Net spin moments per atom calculated for crystals of space group R-3m

The following table contains calculated values of net spin moments per atom for 8 crystals of space group R-3m. The calculations were carried out in VASP 6.6.1 with optB86b-vdW. For the relaxation of the crystal structures, which was done before these calculations, PBE had been used. The column of mean atomic mass was not produced by the calculations. It is simply worked out from the formula.

\begin{tabular}{lrr}
\hline
crystal & mean atomic mass (u) & net moment per atom (μB) \\
\hline
MgFeO2 & 28.04 & 1.00 \\
CaFe4O8 & 30.11 & 0.46 \\
CaCo4O8 & 31.06 & 0.16 \\
CaNi4O8 & 30.99 & 0.14 \\
NiCu & 61.12 & 0.06 \\
CoRu & 80.00 & 0.00 \\
CoPt & 127.01 & 0.00 \\
CoRh & 80.92 & 0.00 \\
\hline
\end{tabular}

In general, the mean atomic mass tends to be lower where the net spin moment per atom is larger. This is a tendency, not a strict rule. An exception to this tendency is formed by CaCo4O8 and CaNi4O8. The net spin moment per atom of CaCo4O8 is larger (0.16 μB against 0.14 μB), yet its mean atomic mass (31.06 u) is higher than that of CaNi4O8 (30.99 u). The table can be split into the 4 crystals that contain oxygen and the rest. The mean net spin moment per atom is 0.44 μB for the first group and 0.01 μB for the second.